This page collects 7 crystals of space group R3m that contain tellurium together with their densities of states near the Fermi level, which we calculated with PBE using GPAW 26.7.0. The geometries were taken from an earlier relaxation with PBEsol. The mean atomic mass is included for reference and is fixed by the formula, not by any calculation.

```
crystal,mean atomic mass (u),DOS within 0.2 eV of the Fermi level (states/eV per atom)
AuBiTe2,165.29,0.6
PtPbTeS,140.49,0.4
AgInTe2,119.47,0.5
InAuTe2,141.75,0.2
Cd4Te3Se,113.93,0.4
HgPbTeSe,153.59,0.3
HgSnTeSe,131.47,0.4
```

The highest density of states near the Fermi level in the table belongs to AuBiTe2 (0.6 states/eV per atom), and the lowest to InAuTe2 (0.2 states/eV per atom). No clear trend links the mean atomic mass to the density of states near the Fermi level in the data shown here.